Ran 9 films that contain silicon in SIESTA with PW91. The table lists the resulting ionisation energy, electron affinity and band gap. Geometry came from an earlier relaxation with PBEsol, not with the method used here.

| crystal | crystal structure | film | ionisation energy (eV) | electron affinity (eV) | band gap (eV) |
|---|---|---|---|---|---|
| Sc2TiSiO7(010) | Cm | 8.7 Å | 6.192 | 2.31 | 3.9 |
| Si2N2O(010) | Cmc2_1 | 11.0 Å | 6.604 | 3.46 | 3.1 |
| SiGeO4(001) | P2_1 | 21.1 Å | 7.997 | 5.33 | 2.7 |
| SnSiO4(110) | C222_1 | 15.3 Å | 8.299 | 5.73 | 2.6 |
| In2Si2O7(110) | C2/m | 5.2 Å | 7.244 | 5.18 | 2.1 |
| SiGe(100) | I-4m2 | 3.9 Å, H-capped | 4.960 | 2.91 | 2.1 |
| TiSiN2O(010) | Cc | 5.8 Å | 5.095 | 3.17 | 1.9 |
| Si3GeSn2(100) | I-4m2 | 4.1 Å, H-capped | 4.860 | 3.37 | 1.5 |
| TiSiC2(11-20) | P6_3mc | 8.1 Å | 4.029 | 3.43 | 0.6 |

Crystals with a higher ionisation energy mostly have a larger band gap too. Not without exceptions. Compare SnSiO4(110) and Sc2TiSiO7(010). SnSiO4(110) has the higher ionisation energy, 8.299 eV against 6.192 eV. But its band gap is smaller, 2.6 eV against 3.9 eV. The band gap of Sc2TiSiO7(010) is the largest here, 3.9 eV. That of TiSiC2(11-20) is the smallest, 0.6 eV. Split the table. The 6 crystals that contain oxygen have a mean band gap of 2.7 eV. The remaining ones have 1.4 eV.